The workflow computed mean nearest-neighbour distance, density and band gap for 10 crystals that contain phosphorus. It used OFR2 as the method and VASP as the program. The results are collected in the following table. The mean atomic mass is not a calculated result. It follows directly from the chemical formula.

\begin{tabular}{lrrrr}
\hline
crystal & mean nearest-neighbour distance (Å) & density (g/cm³) & mean atomic mass (u) & band gap (eV) \\
\hline
TaP (I4\_1md) & 2.52 & 11.26 & 105.96 & 0.0 \\
MoP (WC type) & 2.45 & 7.35 & 63.46 & 0.0 \\
Ba2Cu2AsP (P-6m2) & 2.73 & 5.98 & 84.61 & 0.0 \\
GaP (rock salt) & 2.55 & 5.04 & 50.35 & 0.0 \\
GaP (wurtzite) & 2.35 & 4.17 & 50.35 & 1.5 \\
CdSiP2 (I-42d) & 2.33 & 3.99 & 50.61 & 1.4 \\
AlCdPS (R3m) & 2.36 & 3.78 & 50.61 & 2.0 \\
CsNa2P (Heusler) & 3.25 & 3.31 & 52.47 & 1.1 \\
Al3InP4 (Amm2) & 2.38 & 3.08 & 39.96 & 1.5 \\
KMg4As2P (P4/mmm) & 2.74 & 2.74 & 39.64 & 1.3 \\
\hline
\end{tabular}

In this table, a higher mean atomic mass tends to go with a higher density. The tendency has exceptions. The tendency does not hold for every pair. For CsNa2P, the mean atomic mass is higher than for GaP (rock salt) (52.47 u and 50.35 u), but the density is lower (3.31 g/cm³ and 5.04 g/cm³). Although the atoms of CsNa2P are heavier than those of GaP (rock salt), CsNa2P has the lower density. This follows from the larger room its atoms occupy, with a volume per atom of 26.32 Å³ against 16.59 Å³. Another exception is AlCdPS compared with GaP (wurtzite). AlCdPS has the higher mean atomic mass, at 50.61 u against 50.35 u. Its density is nonetheless lower, at 3.78 g/cm³ against 4.17 g/cm³. The volume per atom of AlCdPS is 22.23 Å³. For GaP (wurtzite) it is 20.03 Å³. This difference makes AlCdPS the less dense crystal, even though its atoms are heavier. The density is highest for TaP (11.26 g/cm³) and lowest for KMg4As2P (2.74 g/cm³).